## Computed bulk modulus and Debye temperature of crystals that contain cadmium

The values in this table are bulk modulus and Debye temperature for 8 crystals that contain cadmium, calculated in CP2K 2026.2 at the revPBE+D3(BJ) level.

| crystal | bulk modulus (GPa) | elastic Debye temperature (K) |
|---|---|---|
| MgCdO2 (P4/mmm) | 140.50 | 512.5 |
| Cd2SeS (P-4m2) | 54.00 | 177.2 |
| CdSe (zinc blende) | 52.19 | 166.8 |
| Cd3Hg2SeS4 (R3m) | 56.69 | 162.8 |
| Cd2HgSe2S (I-4m2) | 53.68 | 156.5 |
| CdTe (zinc blende) | 43.55 | 151.7 |
| Cd4Te3Se (P-43m) | 45.28 | 148.0 |
| Cd2HgTe2Se (I-4m2) | 45.41 | 140.2 |

In most cases, a crystal whose Debye temperature is higher also has a bulk modulus that is higher. An example that does not fit is CdTe against Cd2HgTe2Se: 151.7 K against 140.2 K in Debye temperature, but 43.55 GPa against 45.41 GPa in bulk modulus, so the bulk modulus of CdTe is lower. The highest Debye temperature in the table belongs to MgCdO2 (512.5 K), and the lowest to Cd2HgTe2Se (140.2 K).